The table lists change in volume per atom and substitution energy for 11 point defects in crystals that contain selenium. All values were calculated at the LDA level with CP2K.

| crystal | crystal structure | defect | change in volume (%) | substitution energy (eV) |
|---|---|---|---|---|
| Bi4Se3 | R-3m | In-doped, cell of 28 atoms | -1.113 | -0.2 |
| TeSe | P3_221 | P-doped, +1.6% biaxial strain in the (0001) plane, cell of 24 atoms | -1.759 | 0.6 |
| Sb4Te5Se | R3m | As-doped, cell of 40 atoms | -0.846 | 0.6 |
| Al2CdSe4 | I4_1/amd | Hg-doped, cell of 28 atoms | 0.154 | 0.7 |
| Sn3TeSe2 | P-3m1 | Sb-doped, cell of 24 atoms | -0.858 | 0.7 |
| Ti2Se3S | P3m1 | Te-doped, cell of 24 atoms | 2.076 | 0.7 |
| Al8Se7S | Pm | I-doped, cell of 32 atoms | 1.271 | 1.1 |
| Ga2CuAsSe2 | I-4m2 | Sn-doped, cell of 54 atoms | 0.957 | 1.3 |
| Ti2TeSe3 | P3m1 | As-doped, cell of 24 atoms | 1.341 | 1.5 |
| ZrTeSe | P-6m2 | Sb-doped, cell of 24 atoms | 2.801 | 1.8 |
| Zr2SeS3 | P3m1 | As-doped, cell of 24 atoms | 1.252 | 2.2 |

The change in volume per atom ranges from -1.759 % for P-doped TeSe to 2.801 % for Sb-doped ZrTeSe. Crystals with a higher substitution energy mostly have a larger change in volume per atom as well. Sn-doped Ga2CuAsSe2 and Te-doped Ti2Se3S go against this tendency. Sn-doped Ga2CuAsSe2 has the higher substitution energy (1.3 eV against 0.7 eV), but its change in volume per atom is smaller (0.957 % against 2.076 %). Another exception is As-doped Zr2SeS3 compared with As-doped Ti2TeSe3. The higher substitution energy belongs to As-doped Zr2SeS3, with 2.2 eV versus 1.5 eV for As-doped Ti2TeSe3. The change in volume per atom of As-doped Zr2SeS3 is still smaller, at 1.252 % versus 1.341 % for As-doped Ti2TeSe3. Averaged over the 3 crystals that contain sulfur, the change in volume per atom is 1.533 %. For the rest it is 0.085 %.

The defects are neutral. Their energies are for atoms exchanged with the pure elements.